For 14 crystals that contain gallium, the maximum zone-centre phonon frequency without LO shift and density were calculated with LDA in SIESTA 5.4.2 and are given below.

```
crystal,structure,"max. phonon at Γ, no LO shift (cm⁻¹)",density (g/cm³)
GaAlSb2,R-3m,208,6.108
GaAuTe2,I-42d,210,7.426
GaRu,CsCl type,227,10.766
GaSb,wurtzite,231,5.657
GaBSb2,C2/m,273,6.955
GaAs,wurtzite,274,5.368
GaInSe2,R3m,274,5.473
GaInSe2,P6_3mc,277,5.541
Ga4Sb3P,P-43m,318,5.423
GaAlSb2,P3m1,324,4.960
Al2GaInP4,P3m1,450,3.535
Sc2GaN3,Immm,611,5.343
GaN,wurtzite,697,6.208
Al2Ga2SbN3,Cm,869,4.548
```

The highest maximum zone-centre phonon frequency without LO shift belongs to Al2Ga2SbN3 and the lowest maximum zone-centre phonon frequency without LO shift to GaAlSb2 (R-3m). Crystals with a higher maximum zone-centre phonon frequency without LO shift tend to have a lower density. The trend does not hold for GaN compared with GaAs. With a maximum zone-centre phonon frequency without LO shift of 697 cm⁻¹ against 274 cm⁻¹, GaN still has the higher density, 6.208 g/cm³ against 5.368 g/cm³. With almost equal maximum zone-centre phonon frequencies without LO shift, 227 cm⁻¹ and 231 cm⁻¹, GaRu and GaSb still differ clearly in density: 10.766 g/cm³ against 5.657 g/cm³.